# Bulk modulus, volume per atom and Debye temperature for a set of crystals of space group R-3m

For 9 crystals of space group R-3m we calculated the bulk modulus, volume per atom and Debye temperature with PBEsol, running VASP, and the results are summarised below.

| crystal | bulk modulus (GPa) | volume per atom (Å³) | elastic Debye temperature (K) |
|---|---|---|---|
| Cu3AuO2 | 126.4 | 13.727 | 112 |
| GeSb2Te2Se2 | 57.0 | 26.020 | 250 |
| InAuO2 | 135.7 | 14.666 | 257 |
| MnPt | 177.1 | 14.438 | 285 |
| Sr2BrN | 50.4 | 23.875 | 291 |
| BaMgC2O6 | 80.1 | 12.004 | 436 |
| TaW2B6 | 323.5 | 8.846 | 552 |
| VAlC2 | 259.3 | 9.060 | 906 |
| Zr2AlB6 | 229.5 | 9.648 | 934 |

At the top end, Zr2AlB6 reaches a Debye temperature of 934 K, and at the bottom end Cu3AuO2 has 112 K. The Debye temperature generally runs against the volume per atom: where one is larger, the other is usually lower.

Compare Sr2BrN and Cu3AuO2: 23.875 Å³ against 13.727 Å³ for the volume per atom, but 291 K against 112 K for the Debye temperature, so the Debye temperature of Sr2BrN is higher despite its larger volume per atom. Of the crystals listed, 3 contain oxygen. Their mean Debye temperature is 268 K, compared with 536 K for the rest.